### Density of states near the Fermi level and defect formation energy of point defects in crystals that contain vanadium

Listed here are 7 point defects in crystals that contain vanadium together with their density of states near the Fermi level and defect formation energy, each obtained from an r2SCAN+rVV10 calculation in the unnamed plane-wave code.

| crystal | crystal structure | defect | DOS within 0.4 eV of the Fermi level (states/eV per atom) | defect formation energy (eV) |
|---|---|---|---|---|
| ZrV2 | cubic Laves | V-on-Zr antisite, cell of 24 atoms | 1.8 | 0.6 |
| VIr3 | Cu3Au type | H interstitial, cell of 33 atoms | 0.6 | 0.6 |
| V5P3N | P6_3/mcm | V vacancy (8-fold site), cell of 35 atoms | 0.7 | 0.6 |
| TiV3Al2C2 | P3m1 | Al-on-V antisite (site 1 of 3), cell of 32 atoms | 0.5 | 1.7 |
| VCrP2Se8 | C2 | Se vacancy (site 2 of 4), cell of 35 atoms | 0.2 | 1.8 |
| V2Mo2Te7Se | P3m1 | Mo vacancy (site 1 of 2), cell of 35 atoms | 0.4 | 3.8 |
| Zr2V2SiGe | P4mm | V interstitial, cell of 25 atoms | 0.5 | 4.5 |

Crystals with a higher defect formation energy tend to have a lower density of states near the Fermi level, though the trend is not strict. Among the crystals that break the pattern are the V interstitial in Zr2V2SiGe and the Se vacancy in VCrP2Se8, where a higher defect formation energy for the V interstitial in Zr2V2SiGe (4.5 eV against 1.8 eV) goes with a higher density of states near the Fermi level (0.5 states/eV per atom against 0.2 states/eV per atom). All defects are treated as neutral, with energies given for atoms exchanged with the pure elements.